Below are 11 crystals of space group I4/mmm. Their degree of spin polarisation near the Fermi level and net spin moment per atom come from calculations with PBEsol, run in SIESTA. Before these calculations, each structure had been relaxed with PBE. The mean atomic mass follows from the formula alone. No calculation of the crystal is needed for it.

| crystal | mean atomic mass (u) | degree of spin polarisation (%) | net moment per atom (μB) |
|---|---|---|---|
| Co3Ni2Pt2 | 97.76 | 70.2 | 1.025 |
| BaMnPb2 | 151.67 | 1.5 | 0.977 |
| BaMnSb2 | 108.95 | 21.7 | 1.072 |
| Fe2Ni3Pt2 | 96.85 | 68.5 | 1.165 |
| Fe2Ni3 | 57.55 | 69.0 | 1.516 |
| Ni2CuO3 | 38.15 | 19.2 | 0.529 |
| LaMn2Ge2 | 78.81 | 34.5 | 0.832 |
| Fe2Ni | 56.79 | 45.1 | 1.921 |
| Fe2Pd3 | 86.19 | 73.5 | 1.458 |
| Nb4VN5 | 49.26 | 18.0 | 0.129 |
| CaMnPb2 | 127.35 | 27.8 | 0.952 |

The net spin moment per atom is largest for Fe2Ni (1.921 μB) and smallest for Nb4VN5 (0.129 μB). The degree of spin polarisation near the Fermi level and the net spin moment per atom tend to move together. A crystal with a higher degree of spin polarisation near the Fermi level usually has a larger net spin moment per atom as well. Not every pair fits. Compare Co3Ni2Pt2 (degree of spin polarisation near the Fermi level 70.2 %, net spin moment per atom 1.025 μB) with Fe2Ni (degree of spin polarisation near the Fermi level 45.1 %, net spin moment per atom 1.921 μB). The degree of spin polarisation near the Fermi level is higher for Co3Ni2Pt2, and yet the net spin moment per atom is smaller. Another exception is Ni2CuO3 compared with BaMnPb2. Ni2CuO3 has the higher degree of spin polarisation near the Fermi level, 19.2 % against 1.5 %. Yet its net spin moment per atom is smaller, 0.529 μB compared with 0.977 μB. It helps to look at a subset. Among the crystals, 4 contain iron. Their mean net spin moment per atom is 1.515 μB, against 0.788 μB for the remaining ones.